Calculated maximum gap near the Fermi level and maximum atomic spin moment of point defects in crystals that contain oxygen

The following table summarises calculated maximum gap near the Fermi level and maximum atomic spin moment for 10 point defects in crystals that contain oxygen, obtained with PBE+D3(BJ) in SIESTA 5.4.2. The crystal structures were not relaxed with the method used for the properties but, in a preceding step, with PBE.

```
crystal     crystal structure                                      defect  max. gap near the Fermi level (eV)  max. spin moment of an atom (μB)
SiO2                       C2                  Ga-doped, cell of 24 atoms                                5.52                              0.20
Ca2SiCO6                  R32                                      25% Na                                3.69                              0.21
CsRbCl2O6                 R3m  Cl vacancy (site 2 of 2), cell of 29 atoms                                2.67                              0.38
SrO                 rock salt            H interstitial, cell of 33 atoms                                2.59                              0.14
ZnCO3                    R-3c                  Sb-doped, cell of 30 atoms                                2.41                              0.61
Mg5ZnO6                  P2/m                   N-doped, cell of 24 atoms                                2.35                              0.60
MgZn2O3                    Cm  Mg vacancy (site 1 of 2), cell of 23 atoms                                1.53                              0.43
MgZnSn4O10               Amm2                  Ga-doped, cell of 48 atoms                                1.23                              0.13
MgZnO2                   P3m1                  Cu-doped, cell of 32 atoms                                0.96                              0.56
CdSnO3                    R32                  In-doped, cell of 30 atoms                                0.40                              0.17
```

At 0.61 μB, the maximum atomic spin moment of Sb-doped ZnCO3 is largest among these crystals, and at 0.13 μB, that of Ga-doped MgZnSn4O10 is smallest. No clear relation between the maximum atomic spin moment and the maximum gap near the Fermi level is apparent in this table. Taking the 5 crystals that contain zinc as one group, their mean maximum atomic spin moment comes to 0.47 μB, against 0.22 μB for all other crystals in the table.